For 10 crystals of the CsCl type, the formation energy, density and lattice parameter a were calculated with PET-OMAD-S using UPET 0.3.1 and are given below. The column of mean atomic mass is derived from the formula alone.

```json
[
  {"crystal": "IrPb", "mean atomic mass (u)": 199.71, "formation energy (eV/atom)": 0.5889, "density (g/cm³)": 17.6, "a (Å)": 3.352},
  {"crystal": "HfTi", "mean atomic mass (u)": 113.18, "formation energy (eV/atom)": 0.1296, "density (g/cm³)": 9.9, "a (Å)": 3.356},
  {"crystal": "BiSb", "mean atomic mass (u)": 165.37, "formation energy (eV/atom)": 0.1305, "density (g/cm³)": 9.8, "a (Å)": 3.826},
  {"crystal": "NbAg", "mean atomic mass (u)": 100.39, "formation energy (eV/atom)": 0.5271, "density (g/cm³)": 9.6, "a (Å)": 3.265},
  {"crystal": "LiPb", "mean atomic mass (u)": 107.07, "formation energy (eV/atom)": -0.2969, "density (g/cm³)": 8.2, "a (Å)": 3.509},
  {"crystal": "SnSe", "mean atomic mass (u)": 98.84, "formation energy (eV/atom)": -0.2341, "density (g/cm³)": 7.0, "a (Å)": 3.605},
  {"crystal": "LuMg", "mean atomic mass (u)": 99.64, "formation energy (eV/atom)": -0.0305, "density (g/cm³)": 6.7, "a (Å)": 3.663},
  {"crystal": "YNb", "mean atomic mass (u)": 90.91, "formation energy (eV/atom)": 0.5570, "density (g/cm³)": 6.7, "a (Å)": 3.553},
  {"crystal": "TiSe", "mean atomic mass (u)": 63.42, "formation energy (eV/atom)": -0.9425, "density (g/cm³)": 6.7, "a (Å)": 3.162},
  {"crystal": "YCu", "mean atomic mass (u)": 76.23, "formation energy (eV/atom)": -0.2293, "density (g/cm³)": 6.3, "a (Å)": 3.424}
]
```

IrPb has the highest density in the table at 17.6 g/cm³, while YCu has the lowest at 6.3 g/cm³. Crystals with a higher density tend to have a higher mean atomic mass as well.

HfTi departs from this trend: its density of 9.9 g/cm³ exceeds the 9.8 g/cm³ of BiSb, yet its mean atomic mass of 113.18 u is lower than the 165.37 u of BiSb. The density of a crystal follows from its mean atomic mass in u divided by its volume per atom in Å³, times 1.6605 for a result in g/cm³.